Computed effective electron mass and mean nearest-neighbour distance of selected crystals that contain strontium

This table gives the effective electron mass and mean nearest-neighbour distance of 7 crystals that contain strontium, as obtained from r2SCAN calculations carried out in VASP. The mean atomic mass in the table is not a result of the calculations. It follows directly from the chemical formula.

```
crystal     structure  electron mass (mₑ)  mean nearest-neighbour distance (Å)  mean atomic mass (u)
BaSrMn2O6       P-6m2                0.95                                 2.08                  43.1
SrTi2SnO6        Amm2                0.87                                 1.98                  39.8
BaSrTi2O6        P4mm                0.64                                 2.09                  41.7
BaSr2Ti3O9      P-3m1                0.62                                 2.13                  40.0
Sr2OF2           Cmmm                0.56                                 2.47                  45.8
Sr3AlAs3         Cmce                0.55                                 2.77                  73.5
SrPbO3         P6_3mc                0.41                                 2.24                  68.6
```

The effective electron mass is largest for BaSrMn2O6 (0.95 mₑ) and smallest for SrPbO3 (0.41 mₑ). In most cases, a larger effective electron mass goes together with a smaller mean nearest-neighbour distance. BaSrMn2O6 is an exception to this trend: its effective electron mass is larger than that of SrTi2SnO6 (0.95 mₑ against 0.87 mₑ), yet its mean nearest-neighbour distance is larger (2.08 Å against 1.98 Å).